# Results for crystals that contain selenium: band gap and formation energy

The following 7 crystals that contain selenium were calculated with PBE. The program was GPAW. The table shows their band gap and formation energy. The mean atomic mass is not a result of the calculations. It follows directly from the formula.

```
crystal,structure,band gap (eV),mean atomic mass (u),formation energy (eV/atom)
Mg5PbSe6,P3m1,1.57,66.88,-1.10
Na2BiSbSe4,Imma,1.00,86.58,-0.68
Mg2Cd2HgSe5,P3m1,0.34,86.89,-0.80
HgSnPb4Se6,P-3m1,0.29,135.16,-0.45
Zn6Te2SeS3,P3m1,0.20,68.55,-0.63
Cd3SeC,Pmmm,0.00,85.64,0.45
In2Se2S,P-6m2,0.00,83.93,-0.32
```

An inverse trend is visible. Crystals with a larger band gap mostly show a lower formation energy. Compare Na2BiSbSe4 and Mg2Cd2HgSe5. The band gap of Na2BiSbSe4 is larger, at 1.00 eV against 0.34 eV. Yet its formation energy is higher: −0.68 eV/atom against −0.80 eV/atom.

With PBE, calculated band gaps tend to fall below measured values.